# Table of band gaps for crystals of space group Cm that contain nitrogen

This table contains calculated values of the band gaps for 7 crystals of space group Cm that contain nitrogen. The calculations were made with LDA in ABINIT. Prior to these calculations, the structures had been relaxed with r2SCAN. The mean atomic mass is not a calculated result but follows from the formula.

| crystal | mean atomic mass (u) | band gap (eV) |
|---|---|---|
| TaNbN | 96 | 0.0 |
| Ta3Nb2VN3 | 91 | 0.0 |
| GaInN2 | 53 | 0.5 |
| Ga3InN4 | 48 | 1.0 |
| YSc2AlN4 | 33 | 0.3 |
| GaInH6N2F6 | 21 | 4.7 |
| ScAl2B5N8 | 17 | 2.3 |

Where the band gap is larger, the mean atomic mass is usually lower. An exception is GaInN2: its band gap is larger than that of YSc2AlN4 (0.5 eV against 0.3 eV), yet its mean atomic mass is higher (53 u against 33 u).

Whether all of these crystals can be made is not shown by calculations of this kind. Some of them exist only on paper.